**Comparing crystals of space group Fm-3m by band gaps**

Using MN15-L in VASP, we calculated the band gaps of 8 crystals of space group Fm-3m, and the results are collected in the table below. Before any of these values were calculated, the structures were relaxed using r2SCAN. Unlike the other columns, the mean atomic mass was not calculated but simply read off the chemical formula.

```
crystal    band gap (eV)  mean atomic mass (u)
CaGe2PbO6           0.98                 48.85
BaGe2PbO6           0.31                 58.58
Ba2ScTaO6           3.99                 59.66
Ba2TaFeO6           2.03                 60.74
Ba2TaRuO6           0.00                 65.27
Ba2TaInO6           5.00                 66.64
Ba2LaTaO6           4.21                 69.05
TiMo3               0.00                 83.93
```

In this table, the band gap does not rise or fall in any consistent way with the mean atomic mass. Averaged over the 5 crystals that contain tantalum, the band gap is 3.05 eV. For the others, it is 0.43 eV. The mean atomic mass of BaGe2PbO6 (58.58 u) is close to that of Ba2ScTaO6 (59.66 u), but the band gap is not: 0.31 eV for BaGe2PbO6, 3.99 eV for Ba2ScTaO6.